Calculated with r2SCAN in the unnamed code: maximum shift of a host atom and outward shift of the neighbours of 11 point defects in crystals that contain silicon.

| crystal | crystal structure | defect | max. shift of a host atom (Å) | mean outward shift of neighbours (Å) |
|---|---|---|---|---|
| ThSiO4 | I4_1/amd | Th vacancy, cell of 35 atoms | 0.121 | 0.098 |
| Pt8Si5Ge3 | Cm | Ge-on-Si antisite (next to 1 Ge, 6 Pt and 1 Si), cell of 32 atoms | 0.104 | 0.048 |
| BaSi2 | P4_332 | Ba vacancy, cell of 47 atoms | 0.114 | -0.007 |
| HfTi7Si8 | Pm | Si vacancy (site 3 of 8), cell of 31 atoms | 0.166 | -0.015 |
| Ti3NbSi4 | Pmmm | Si vacancy (next to 4 Si and 8 Ti), cell of 31 atoms | 0.311 | -0.024 |
| TiPdSi2 | Pmc2_1 | Ti vacancy, cell of 31 atoms | 0.120 | -0.059 |
| Si2GeSnC2 | P3m1 | C vacancy (next to 1 Si), cell of 23 atoms | 0.112 | -0.096 |
| Si4C | C2/m | C-on-Si antisite (site 2 of 4), cell of 30 atoms | 0.387 | -0.318 |
| Si9GeC4 | Cm | C-on-Si antisite (site 9 of 9), cell of 42 atoms | 0.337 | -0.334 |
| Si7Sn3 | R3m | Sn vacancy (site 1 of 3), cell of 29 atoms | 0.547 | -0.391 |
| Si15Ge | Cm | Si vacancy (site 7 of 15), cell of 47 atoms | 1.855 | -0.517 |

As a rule, where the outward shift of the neighbours is larger, the maximum shift of a host atom is smaller. Against the trend, the Th vacancy in ThSiO4 has a larger outward shift of the neighbours than the C vacancy in Si2GeSnC2, 0.098 Å against -0.096 Å, and a maximum shift of a host atom that is larger, 0.121 Å against 0.112 Å. The Si vacancy in Si15Ge has the largest maximum shift of a host atom in the table, 1.855 Å. The Ge-on-Si antisite in Pt8Si5Ge3 has the smallest, 0.104 Å.